The mean nearest-neighbour distance and density listed here for 12 crystals of space group P4/mmm that contain oxygen are calculated values (PBE+D3, CP2K). Mean atomic masses come from the chemical formulas, not from the calculations.

| crystal | mean nearest-neighbour distance (Å) | mean atomic mass (u) | density (g/cm³) |
|---|---|---|---|
| Sr6GeSnO2 | 2.77 | 75 | 4.65 |
| BaPbSO2 | 2.50 | 82 | 6.47 |
| BaSnSO2 | 2.40 | 64 | 5.72 |
| NaAgO | 2.39 | 49 | 5.49 |
| BaGeSO2 | 2.32 | 55 | 5.51 |
| NaInO | 2.30 | 51 | 4.99 |
| CaMgO2 | 2.29 | 24 | 3.31 |
| MgCdO2 | 2.29 | 42 | 5.85 |
| Ba2CuHgO4 | 2.18 | 75 | 6.60 |
| LiInO | 2.16 | 46 | 5.66 |
| MgZnO2 | 2.14 | 30 | 5.15 |
| NaCuO | 2.04 | 34 | 3.84 |

Of all entries, Sr6GeSnO2 reaches the largest mean nearest-neighbour distance, 2.77 Å, while NaCuO has the smallest mean nearest-neighbour distance, 2.04 Å. Sorting by mean atomic mass roughly sorts by mean nearest-neighbour distance as well, with larger mean nearest-neighbour distances mostly among crystals of higher mean atomic mass.

Not every pair fits. Although the mean atomic mass of Ba2CuHgO4 is higher than that of NaAgO (75 u, 49 u), its mean nearest-neighbour distance, 2.18 Å, is smaller than the 2.39 Å of NaAgO. Going down the group in BaGeSO2 2.32 Å, BaSnSO2 2.40 Å, BaPbSO2 2.50 Å, each substitution increases the mean nearest-neighbour distance.